Table of band gaps: crystals of space group Cm that contain oxygen

I computed the band gaps for 12 crystals of space group Cm that contain oxygen with PBE, using SIESTA, and collect the results in the following table. The structures used here had already been relaxed with r2SCAN. I did not calculate the mean atomic mass. It is fixed by the chemical formula alone.

| crystal | band gap (eV) | mean atomic mass (u) |
|---|---|---|
| La3LuO6 | 3.9 | 68.8 |
| Ta3SbN4O4 | 2.2 | 65.4 |
| Hf2NbWO8 | 0.0 | 63.5 |
| Ta3NbN4O4 | 2.0 | 63.0 |
| La3YO6 | 3.9 | 60.2 |
| LaLuY2O6 | 4.0 | 58.8 |
| ScTa2InO8 | 2.9 | 54.1 |
| Hf3Ti3N4O6 | 1.9 | 51.9 |
| Y2HfTiO7 | 2.8 | 46.9 |
| Ti2NbWO8 | 0.0 | 41.7 |
| Mg2Zn3O5 | 1.7 | 32.5 |
| Sc2AlGaO6 | 2.8 | 28.3 |

I average the band gap separately: 0.7 eV for the 3 crystals that contain niobium, and 2.9 eV for the rest. I looked for a connection between the band gap and the mean atomic mass but see none that is clear.